The density of states near the Fermi level and Fermi velocity in this table rest on calculations with LDA (VWN) in FLEUR and cover 10 crystals of two elements. Before these calculations, a relaxation with PBEsol fixed the crystal structures. The formula of each crystal fixes its mean atomic mass, so this column is not a calculated result.

<table>
<tr><th>crystal</th><th>mean atomic mass (u)</th><th>DOS within 0.2 eV of the Fermi level (states/eV per atom)</th><th>mean Fermi velocity (×10⁵ m/s)</th></tr>
<tr><td>TiSn (P6_3/mmc)</td><td>83.29</td><td>0.426</td><td>2.69</td></tr>
<tr><td>CuIr (WC type)</td><td>127.88</td><td>1.186</td><td>3.03</td></tr>
<tr><td>CrN (rock salt)</td><td>33.00</td><td>0.957</td><td>3.04</td></tr>
<tr><td>NbAg (CsCl type)</td><td>100.39</td><td>0.885</td><td>3.68</td></tr>
<tr><td>ScPd3 (Cu3Au type)</td><td>91.05</td><td>0.657</td><td>3.71</td></tr>
<tr><td>YAg (CsCl type)</td><td>98.39</td><td>0.658</td><td>5.41</td></tr>
<tr><td>NbIr3 (Cu3Au type)</td><td>167.39</td><td>0.393</td><td>6.13</td></tr>
<tr><td>LuBi (rock salt)</td><td>191.97</td><td>0.153</td><td>7.58</td></tr>
<tr><td>ZnPd (P4/mmm)</td><td>85.90</td><td>0.212</td><td>10.86</td></tr>
<tr><td>InCd3 (Cu3Au type)</td><td>113.01</td><td>0.339</td><td>14.39</td></tr>
</table>

As a rule, the Fermi velocity is lower where the density of states near the Fermi level is higher, with some exceptions. Compared with TiSn, NbAg has a higher density of states near the Fermi level (0.885 states/eV per atom against 0.426 states/eV per atom) and still a Fermi velocity that is higher (3.68 ×10⁵ m/s against 2.69 ×10⁵ m/s).